### Table of lattice parameter a and density of states near the Fermi level for crystals of the Cu3Au type

The lattice parameter a and density of states near the Fermi level of 12 crystals of the Cu3Au type are given in the table. All of them were obtained from calculations with LDA in Quantum ESPRESSO.

<table>
<tr><th>crystal</th><th>a (Å)</th><th>DOS within 0.2 eV of the Fermi level (states/eV per atom)</th></tr>
<tr><td>TaAg3</td><td>4.0497</td><td>1.76</td></tr>
<tr><td>Ni3Pt</td><td>3.5629</td><td>1.64</td></tr>
<tr><td>La3Pb</td><td>4.9330</td><td>1.33</td></tr>
<tr><td>La3Sn</td><td>4.8951</td><td>1.30</td></tr>
<tr><td>TaRu3</td><td>3.8280</td><td>1.06</td></tr>
<tr><td>Co3Ni</td><td>3.4242</td><td>1.06</td></tr>
<tr><td>TaCo3</td><td>3.5487</td><td>0.98</td></tr>
<tr><td>MnZn3</td><td>3.6548</td><td>0.49</td></tr>
<tr><td>Mg3Sb</td><td>4.4144</td><td>0.39</td></tr>
<tr><td>LiGa3</td><td>3.9320</td><td>0.33</td></tr>
<tr><td>CuHg3</td><td>4.1826</td><td>0.32</td></tr>
<tr><td>Ag3Hg</td><td>4.0712</td><td>0.25</td></tr>
</table>

- The density of states near the Fermi level ranges from 0.25 states/eV per atom for Ag3Hg up to 1.76 states/eV per atom for TaAg3.
- In this table the density of states near the Fermi level and the lattice parameter a show no clear relation to each other.
- The 3 crystals that contain tantalum have a mean density of states near the Fermi level of 1.27 states/eV per atom, the others one of 0.79 states/eV per atom.